Point defects in crystals that contain iodine, calculated maximum shift of a host atom and defect formation energy

For 9 point defects in crystals that contain iodine, the table gives the maximum shift of a host atom and defect formation energy, as calculated with MACE-MPA-0 in MACE.

```
crystal	crystal structure	defect	max. shift of a host atom (Å)	defect formation energy (eV)
LiIO3	P6_3	H interstitial, cell of 31 atoms	0.3	-0.80
Cs2SnI4BrCl	I4mm	Cl interstitial, cell of 37 atoms	0.1	0.11
K2MnPI	Ima2	K interstitial, cell of 31 atoms	2.3	0.23
Cs2SnI6	Fm-3m	Sn-on-I antisite, cell of 36 atoms	0.5	0.42
CsI	rock salt	Cs-on-I antisite, cell of 32 atoms	0.3	0.83
Cs2HgPdI6	I4/mmm	Hg vacancy, cell of 39 atoms	0.5	0.92
Li2ICl	R-3m	I-on-Cl antisite, cell of 28 atoms	0.2	1.16
Ca3PI3	Pm-3m	I vacancy, cell of 27 atoms	0.1	3.20
BaI2	P-62m	Ba vacancy (site 2 of 2), cell of 26 atoms	0.4	5.59
```

Range of the defect formation energy: from -0.80 eV for the H interstitial in LiIO3 to 5.59 eV for the Ba vacancy in BaI2. Sorting by maximum shift of a host atom gives no clear order in the defect formation energy. Each defect is neutral, and any atom added or removed is exchanged with its pure element.